Change in volume per atom, distance to the site's neighbours and maximum gap near the Fermi level for a set of point defects in crystals that contain potassium

The table lists the change in volume per atom, distance to the site's neighbours and maximum gap near the Fermi level of 9 point defects in crystals that contain potassium. All values were calculated with r2SCAN+rVV10 in the unnamed plane-wave code.

```
crystal     crystal structure                      defect  change in volume (%)  mean distance to neighbours (Å)  max. gap near the Fermi level (eV)
K3TaO8                  I-42m  Cs-doped, cell of 24 atoms                 4.523                            2.865                               3.961
K2BrClO6                  R3m   I-doped, cell of 40 atoms                 1.742                            1.814                               3.923
KSbO3                     R-3  Pb-doped, cell of 40 atoms                 1.563                            2.710                               3.253
KCSN                     Pbcm   P-doped, cell of 32 atoms                 4.226                            1.587                               3.031
K2Al2Sb2O7              P-3m1  Pb-doped, cell of 26 atoms                 1.599                            2.085                               2.978
KLi4NbO5                  P-1  Mo-doped, cell of 44 atoms                -0.218                            1.936                               2.578
KSrCO3F                 P-6m2   P-doped, cell of 42 atoms                 4.250                            1.762                               2.057
Cs3K2AgSb2               R-3m  Au-doped, cell of 32 atoms                -0.262                            2.669                               1.602
KNbO3                    Amm2                     16.7% S                13.819                            2.426                               1.153
```

The maximum gap near the Fermi level is largest for Cs-doped K3TaO8 and smallest for KNbO3 with 16.7% S. Across the table, the maximum gap near the Fermi level does not predict the distance to the site's neighbours in any clear way.